## Maximum atomic spin moment and formation energy across a set of crystals that contain iron

Using VASP at the PBEsol level, we computed the maximum atomic spin moment and formation energy of 9 crystals that contain iron. The table collects these results. Mind that the mean atomic mass was not calculated in the same sense as the other columns: it is fixed by the chemical formula.

| crystal | max. spin moment of an atom (μB) | formation energy (eV/atom) | mean atomic mass (u) |
|---|---|---|---|
| FeBi2 (I4/mcm) | 2.429 | 0.265 | 157.9 |
| Fe2NiRu2 (I4mm) | 2.528 | 0.131 | 74.5 |
| Fe3C (R-3c) | 1.762 | 0.010 | 44.9 |
| Fe2GeN4 (spinel) | 1.744 | −0.059 | 34.3 |
| AlFe2Co (P4/mmm) | 1.942 | −0.133 | 49.4 |
| FeCu2SnSe4 (I-42m) | 2.981 | −0.215 | 77.2 |
| AlFe6Si (R-3m) | 2.365 | −0.298 | 48.8 |
| LiFe6Si2Ge2 (R3m) | 1.578 | −0.320 | 49.4 |
| TaFePb2O6 (C2/m) | 3.989 | −1.820 | 74.7 |

Compare the maximum atomic spin moment with the mean atomic mass: where one is larger, the other is usually higher too. The tendency does not hold for Fe3C and LiFe6Si2Ge2. The maximum atomic spin moment of Fe3C is larger, 1.762 μB against 1.578 μB, but its mean atomic mass, 44.9 u, is lower than that of LiFe6Si2Ge2, 49.4 u. One more exception: the maximum atomic spin moment is larger for TaFePb2O6 (3.989 μB) than for FeBi2 (2.429 μB), but the mean atomic mass of TaFePb2O6, 74.7 u, is lower than the 157.9 u found for FeBi2. The maximum atomic spin moment ranges from 1.578 μB for LiFe6Si2Ge2 to 3.989 μB for TaFePb2O6.